None of the numbers below were measured. The elastic constant C13, volume per atom and elastic constant C33 of these 13 crystals that contain aluminium were calculated with PET-MAD-S 1.6 in UPET.

| crystal | structure | C13 (GPa) | volume per atom (Å³) | C33 (GPa) |
|---|---|---|---|---|
| Li6Mg5Al | P3m1 | 11.5 | 20.1 | 65.95 |
| Al2GaInSb4 | R3m | 26.1 | 30.7 | 93.75 |
| YSc3AlN5 | R3m | 79.9 | 11.3 | 427.16 |
| YAl2Ga3N6 | P3m1 | 98.9 | 12.1 | 344.51 |
| AlGa4N5 | R3m | 81.0 | 11.2 | 416.24 |
| AlInBiP | R3m | 34.2 | 28.5 | 106.61 |
| Al2Ga2SbAs3 | P3m1 | 27.9 | 24.3 | 138.49 |
| Al3AsPN | P3m1 | 57.1 | 17.6 | 222.20 |
| Al2InAs2P | I-4m2 | 50.0 | 23.8 | 99.80 |
| Al5Sb3As2 | I-4m2 | 42.0 | 26.8 | 86.80 |
| Al2Sn | CdI2 type | 53.5 | 19.9 | 96.86 |
| LuAl2GaS6 | R3 | 57.7 | 19.1 | 140.83 |
| Al2Se3 | R-3c | 47.8 | 20.6 | 146.28 |

Here volume per atom and elastic constant C13 pull in opposite directions. Where the volume per atom is larger, the elastic constant C13 is usually lower. Al5Sb3As2 and Li6Mg5Al go against this trend. Al5Sb3As2 has the larger volume per atom (26.8 Å³ against 20.1 Å³), yet its elastic constant C13 is higher, at 42.0 GPa against 11.5 GPa.

On average, the volume per atom is 13.1 Å³ for the 4 crystals that contain nitrogen and 23.8 Å³ for the others. A similar volume per atom does not guarantee a similar elastic constant C13. Li6Mg5Al and Al2Sn are close in volume per atom (20.1 Å³ and 19.9 Å³) yet differ clearly in elastic constant C13 (11.5 GPa and 53.5 GPa). Of all the crystals here, Al2GaInSb4 has the largest volume per atom (30.7 Å³) and AlGa4N5 the smallest (11.2 Å³).